## Point defects in crystals that contain selenium: calculated distance to the site's neighbours and change in volume per atom

The table below collects the distance to the site's neighbours and change in volume per atom of 13 point defects in crystals that contain selenium, all of which were calculated at the CHGNet 0.3.0+D3(BJ) level with the chgnet package.

\begin{tabular}{lrrrr}
\hline
crystal & crystal structure & defect & mean distance to neighbours (Å) & change in volume (\%) \\
\hline
ZrSe2 & CdI2 type & V-doped, cell of 27 atoms & 2.570 & -3.820 \\
WMo3Se8 & P-6m2 & In-doped, cell of 36 atoms & 2.699 & 1.848 \\
MoSeS & P-3m1 & Te-doped, cell of 36 atoms & 2.696 & 0.784 \\
Ga2SeS & P3m1 & 4.17\% Zn & 2.429 & -0.050 \\
Zn2TeSe & R3m & 25\% Bi & 2.698 & 3.589 \\
Zn2SeS & P-4m2 & P-doped, +2\% biaxial strain in the (001) plane, cell of 32 atoms & 2.287 & -0.495 \\
Gd2SeO2 & P-3m1 & 8.33\% F & 2.414 & 0.034 \\
Hf5Se8S2 & P3m1 & 12.5\% Sb & 2.898 & 1.005 \\
Cd2HgSeS2 & P3m1 & P-doped, cell of 36 atoms & 2.501 & 0.126 \\
RuPSe & P2\_1/c & 8.33\% Te & 2.541 & 1.657 \\
InSe & R3m & Cr-doped, cell of 28 atoms & 2.485 & -3.493 \\
WMoSeS3 & P3m1 & Cl-doped, cell of 36 atoms & 2.495 & 0.262 \\
HfSe2 & CdI2 type & 5.56\% N, −0.5\% biaxial strain in the (0001) plane & 2.043 & -1.042 \\
\hline
\end{tabular}

Taken together, the entries show the change in volume per atom growing with the distance to the site's neighbours in most cases, so that a larger distance to the site's neighbours mostly goes with a larger change in volume per atom. A counterexample is provided by V-doped ZrSe2, whose distance to the site's neighbours is larger than that of Gd2SeO2 with 8.33% F (2.570 Å against 2.414 Å) while its change in volume per atom is smaller (−3.820 % against 0.034 %). The change in volume per atom spans the range from −3.820 % for V-doped ZrSe2 to 3.589 % for Zn2TeSe with 25% Bi.